Calculated density and transverse speed of sound of crystals of space group Im-3m

The table below covers 10 crystals of space group Im-3m. For each one it gives the density and transverse speed of sound as I computed them with SevenNet-l3i5 in SevenNet.

```
crystal      density (g/cm³)  transverse speed of sound (km/s)
Al7Pd3                  4.95                             2.215
Ti3Co5                  7.41                             2.294
YAl3F12                 2.89                             4.009
Y4In3Cu                 6.15                             1.659
Y4InCu3                 5.99                             2.033
Ba4Zr3HfO12             6.49                             3.738
CsK3Br4                 3.29                             1.424
Cs3KBr4                 3.88                             1.277
Ti3Ru5                  9.26                             2.707
Cd7Pd3                  8.43                             1.102
```

Ti3Ru5 has the highest density in the table at 9.26 g/cm³, and YAl3F12 has the lowest density at 2.89 g/cm³. I can't see any clear relation between the transverse speed of sound and the density in this table.